**Distance to the site's neighbours and change in volume per atom across point defects in crystals that contain oxygen**

Here are 14 point defects in crystals that contain oxygen, each with its distance to the site's neighbours and change in volume per atom. The numbers come from calculations with PET-OMAD-S, run in UPET 0.3.1.

| crystal | crystal structure | defect | mean distance to neighbours (Å) | change in volume (%) |
|---|---|---|---|---|
| ZnAu2SiO4 | P-3m1 | P-doped, cell of 32 atoms | 2.22 | -14.6 |
| Ag2SeO4 | Fddd | Li-doped, cell of 28 atoms | 2.40 | -2.0 |
| TiSn3O8 | Immm | 11.1% Al | 1.96 | -1.9 |
| Ag5Pb2O6 | P-31m | Na-doped, cell of 26 atoms | 2.27 | 0.7 |
| K2NbSbO6 | Fm-3m | Hf-doped, cell of 40 atoms | 2.05 | 0.9 |
| Al2O3 | C2/m | Ga-doped, cell of 30 atoms | 1.99 | 1.1 |
| Ta2O5 | Cmmm | Sn-doped, cell of 28 atoms | 2.05 | 1.2 |
| Zn3GaInO6 | R3m | 5.56% F | 2.29 | 1.3 |
| AlCuO2 | R-3m | Cd-doped, cell of 28 atoms | 2.07 | 2.0 |
| Mg2ZnO3 | I4/mmm | F-doped, cell of 30 atoms | 2.23 | 2.1 |
| Ti2O3 | R-3c | 6.25% Sn | 2.30 | 2.4 |
| Na3CuO2 | Ibam | Ca-doped, cell of 24 atoms | 2.29 | 2.7 |
| TaNO | P2_1/c | 12.5% P | 2.35 | 5.1 |
| NaCaBO3 | C2/c | 5.56% Cl | 1.95 | 5.5 |

There is no clear link between the distance to the site's neighbours and the change in volume per atom in these crystals. Among the crystals, 3 contain zinc. Their mean change in volume per atom is -3.7 %, compared with 1.6 % for the others. The change in volume per atom spans a range from -14.6 % for P-doped ZnAu2SiO4 to 5.5 % for NaCaBO3 with 5.56% Cl. The distance to the site's neighbours of P-doped ZnAu2SiO4 is 2.22 Å, and that of F-doped Mg2ZnO3 is 2.23 Å. These are nearly the same. The change in volume per atom, -14.6 % against 2.1 %, is clearly not.